The table lists the shear modulus, volume per atom, longitudinal speed of sound and bulk modulus of 12 crystals that contain antimony. All values were calculated with MACE-MPA-0 in MACE.

<table>
<tr><th>crystal</th><th>shear modulus (GPa)</th><th>volume per atom (Å³)</th><th>longitudinal speed of sound (km/s)</th><th>bulk modulus (GPa)</th></tr>
<tr><td>Ga2B2Sb3As (Pm)</td><td>33.41</td><td>22.350</td><td>4.523</td><td>69.7</td></tr>
<tr><td>Ga5Sb3N2 (C2)</td><td>21.13</td><td>21.007</td><td>3.744</td><td>54.0</td></tr>
<tr><td>AlIn2Sb3 (P3m1)</td><td>18.78</td><td>33.939</td><td>3.656</td><td>42.7</td></tr>
<tr><td>AlGa3Sb3As (R3m)</td><td>25.81</td><td>28.306</td><td>4.145</td><td>50.8</td></tr>
<tr><td>Hf3Sb2S3 (P-62m)</td><td>35.54</td><td>22.460</td><td>3.854</td><td>72.8</td></tr>
<tr><td>GaIn2Sb2P (Imm2)</td><td>21.37</td><td>30.498</td><td>3.853</td><td>48.8</td></tr>
<tr><td>In3SbN2 (Imm2)</td><td>23.29</td><td>20.609</td><td>4.074</td><td>79.1</td></tr>
<tr><td>Ca2AlSbO6 (Fm-3m)</td><td>97.73</td><td>11.643</td><td>7.940</td><td>161.8</td></tr>
<tr><td>Li4Cu2GeSb (P-4m2)</td><td>38.81</td><td>14.589</td><td>4.686</td><td>57.4</td></tr>
<tr><td>Zr4CoIr3Sb4 (P-43m)</td><td>67.39</td><td>20.593</td><td>5.016</td><td>161.6</td></tr>
<tr><td>AlGaInSb3 (P-4m2)</td><td>22.30</td><td>31.806</td><td>3.914</td><td>47.1</td></tr>
<tr><td>La2AgIrSb2 (R3m)</td><td>23.81</td><td>27.882</td><td>3.457</td><td>65.7</td></tr>
</table>

The shear modulus and the longitudinal speed of sound tend to rise together. A higher shear modulus is mostly found with a higher longitudinal speed of sound. Against this tendency, the longitudinal speed of sound of La2AgIrSb2 (3.457 km/s) is lower than that of GaIn2Sb2P (3.853 km/s), although La2AgIrSb2 has a higher shear modulus (23.81 GPa against 21.37 GPa). At the top of the range in shear modulus stands Ca2AlSbO6, with 97.73 GPa. At the bottom stands AlIn2Sb3, with 18.78 GPa.